Below are density of states near the Fermi level and defect formation energy of 8 tin interstitials in crystals that contain tin. The values come from r2SCAN calculations run in the unnamed code.

| crystal | crystal structure | defect | DOS within 0.4 eV of the Fermi level (states/eV per atom) | defect formation energy (eV) |
|---|---|---|---|---|
| GeSn2C | P-4m2 | Sn interstitial, cell of 33 atoms | 0.17 | 2.692 |
| Cu6SnO8 | Fm-3m | Sn interstitial, cell of 31 atoms | 0.47 | 1.215 |
| Sn4As3 | R-3m | Sn interstitial, cell of 29 atoms | 0.31 | 2.316 |
| Li3Ag3Sn2 | Pmm2 | Sn interstitial, −1% biaxial strain in the (001) plane, cell of 33 atoms | 0.23 | 1.731 |
| GeSn | zinc blende | Sn interstitial, cell of 33 atoms | 0.23 | 3.722 |
| YSn3 | Cu3Au type | Sn interstitial, cell of 33 atoms | 0.49 | 3.777 |
| AuSn4 | C2/c | Sn interstitial, cell of 31 atoms | 0.40 | 1.716 |
| Si3Sn | C2 | Sn interstitial, cell of 33 atoms | 0.21 | 1.307 |

No clear link between density of states near the Fermi level and defect formation energy appears in these data. Of all entries, the Sn interstitial in YSn3 shows the highest density of states near the Fermi level (0.49 states/eV per atom) and the Sn interstitial in GeSn2C the lowest (0.17 states/eV per atom). All defects are neutral. Their energies refer to atoms exchanged with the pure elements.